Calculated with PBEsol in the unnamed code, the maximum atomic spin moment, mean nearest-neighbour distance and formation energy of 10 crystals of space group Pm are collected in the table below. No calculation is involved in the mean atomic mass, which is taken from the formula.

\begin{tabular}{lrrrr}
\hline
crystal & max. spin moment of an atom (μB) & mean nearest-neighbour distance (Å) & formation energy (eV/atom) & mean atomic mass (u) \\
\hline
V5Ni4Pt4Ge3 & 0.337 & 2.4812 & -0.3343 & 93 \\
Mn2Fe3Ni4Pt3 & 3.115 & 2.5302 & -0.1021 & 91 \\
HfVW2Si4 & 0.558 & 2.4818 & -0.3157 & 89 \\
Hf3Nb2Cr3N8 & 2.005 & 2.1143 & -1.1818 & 62 \\
Mn2FeCo2Ni7 & 2.818 & 2.4426 & -0.0481 & 58 \\
Hf2TiMoO8 & 1.000 & 2.0076 & -2.9268 & 52 \\
V3Ni4Si & 0.469 & 2.3938 & -0.2605 & 52 \\
Gd3YSc4O12 & 6.850 & 2.1125 & -3.6085 & 47 \\
MnRhB2P2 & 1.476 & 2.0694 & -0.1672 & 40 \\
Ti2VWO8 & 1.186 & 1.9208 & -2.6598 & 38 \\
\hline
\end{tabular}

Of all entries, Mn2Fe3Ni4Pt3 has the largest mean nearest-neighbour distance, at 2.5302 Å, and Ti2VWO8 the smallest, at 1.9208 Å. Where the mean nearest-neighbour distance is larger, the mean atomic mass tends to be higher too. Compared with Hf2TiMoO8, Gd3YSc4O12 has the larger mean nearest-neighbour distance (2.1125 Å against 2.0076 Å), yet its mean atomic mass, at 47 u against 52 u, is lower.